Computed Poisson's ratio and elastic constant C12 of crystals of three elements

This memo covers 18 crystals of three elements. For each, Poisson's ratio and elastic constant C12 were calculated with SevenNet-0, using SevenNet.

<table>
<tr><th>crystal</th><th>Poisson's ratio</th><th>C12 (GPa)</th></tr>
<tr><td>NiCuIr2 (P-6m2)</td><td>0.3766</td><td>247.96</td></tr>
<tr><td>Fe3Co2Ni7 (P-4m2)</td><td>0.3597</td><td>146.78</td></tr>
<tr><td>ZrTaCl6 (Fm-3m)</td><td>0.2583</td><td>2.75</td></tr>
<tr><td>La5YO9 (R3)</td><td>0.3841</td><td>117.74</td></tr>
<tr><td>Ti4CrN5 (R-3m)</td><td>0.3602</td><td>210.86</td></tr>
<tr><td>MgSiN2 (I-42d)</td><td>0.2847</td><td>115.79</td></tr>
<tr><td>AlInS3 (R3c)</td><td>0.3236</td><td>68.74</td></tr>
<tr><td>Al2CuIr (P3m1)</td><td>0.3679</td><td>84.04</td></tr>
<tr><td>Ti3VC4 (Pm-3m)</td><td>0.2947</td><td>174.44</td></tr>
<tr><td>CuAg2Sn (P3m1)</td><td>0.4259</td><td>74.00</td></tr>
<tr><td>Ni3SO6 (R3)</td><td>0.3301</td><td>171.48</td></tr>
<tr><td>Ga3AlN4 (Pm-3m)</td><td>0.3342</td><td>260.67</td></tr>
<tr><td>Co3Pt4Sn4 (P3m1)</td><td>0.4714</td><td>144.75</td></tr>
<tr><td>ZnCuO2 (P3m1)</td><td>0.4133</td><td>123.35</td></tr>
<tr><td>HfAlC2 (R-3m)</td><td>0.2838</td><td>158.26</td></tr>
<tr><td>Zr3Ge3N8 (R3)</td><td>0.3944</td><td>107.30</td></tr>
<tr><td>TiFeSb (half-Heusler)</td><td>0.3339</td><td>92.33</td></tr>
<tr><td>CoPdPt (P3m1)</td><td>0.3229</td><td>138.73</td></tr>
</table>

- The elastic constant C12 ranges from 2.75 GPa for ZrTaCl6 to 260.67 GPa for Ga3AlN4.
- There is no clear trend between the Poisson's ratio and the elastic constant C12 here.
- Ga3AlN4 (0.3342) and TiFeSb (0.3339) are close in Poisson's ratio. Their elastic constant C12 values, 260.67 GPa and 92.33 GPa, are well apart.